Calculated longitudinal speed of sound and shear modulus for crystals that contain indium

Below you will find longitudinal speed of sound and shear modulus of 10 crystals that contain indium. The numbers come from rev-vdW-DF2 calculations run in CP2K. Mean atomic mass is listed for reference only. It comes from the formula, not from the calculations.

```
crystal      structure  mean atomic mass (u)  longitudinal speed of sound (km/s)  shear modulus (GPa)
Ta3InC           Pm-3m                 133.9                               3.881                    3
Mg2AlIn           P2/m                  47.6                               4.335                   19
LuIn3       Cu3Au type                 129.9                               3.155                   24
In3AsP2          I-4m2                  80.2                               4.360                   27
LaIn3       Cu3Au type                 120.8                               3.510                   29
Al2In2SbP3        Amm2                  62.3                               5.096                   33
LiIn2Rh        Heusler                  84.9                               4.109                   34
InBSbN            P3m1                  65.3                               4.802                   42
InN           wurtzite                  64.4                               5.374                   51
GaInN2           P-4m2                  53.1                               6.095                   69
```

Sorting by longitudinal speed of sound mostly sorts by shear modulus as well: crystals with a higher longitudinal speed of sound generally show a higher shear modulus. Compare Mg2AlIn with LaIn3: Mg2AlIn has the higher longitudinal speed of sound, 4.335 km/s against 3.510 km/s, and still its shear modulus is lower, 19 GPa against 29 GPa.

A further case is Ta3InC. With 3.881 km/s, it has the higher longitudinal speed of sound compared with 3.155 km/s for LuIn3, yet its shear modulus of 3 GPa is lower than the 24 GPa found for LuIn3. Crystals that contain nitrogen (3 of them) average 54 GPa in shear modulus, compared with 24 GPa for the remainder.